## Calculated net spin moment per atom and mean nearest-neighbour distance of crystals of space group R-3m that contain tellurium

The table lists net spin moment per atom and mean nearest-neighbour distance for 10 crystals of space group R-3m that contain tellurium. All values were calculated with PBE in VASP.

```json
[
  {"crystal": "Eu2TeO", "net moment per atom (μB)": 3.5, "mean nearest-neighbour distance (Å)": 2.786},
  {"crystal": "Eu2TeSe", "net moment per atom (μB)": 3.5, "mean nearest-neighbour distance (Å)": 3.118},
  {"crystal": "Mn2TeS", "net moment per atom (μB)": 2.1, "mean nearest-neighbour distance (Å)": 2.611},
  {"crystal": "EuPbTe2", "net moment per atom (μB)": 1.7, "mean nearest-neighbour distance (Å)": 3.285},
  {"crystal": "EuZnTe2", "net moment per atom (μB)": 1.7, "mean nearest-neighbour distance (Å)": 3.037},
  {"crystal": "MnCuTe2", "net moment per atom (μB)": 1.0, "mean nearest-neighbour distance (Å)": 2.802},
  {"crystal": "MgCr4Te8", "net moment per atom (μB)": 0.8, "mean nearest-neighbour distance (Å)": 2.742},
  {"crystal": "NaCrTe2", "net moment per atom (μB)": 0.8, "mean nearest-neighbour distance (Å)": 2.890},
  {"crystal": "MnTe", "net moment per atom (μB)": 0.0, "mean nearest-neighbour distance (Å)": 2.890},
  {"crystal": "MnCdTe2", "net moment per atom (μB)": 0.0, "mean nearest-neighbour distance (Å)": 2.935}
]
```

Knowing the mean nearest-neighbour distance of a crystal here says little about its net spin moment per atom.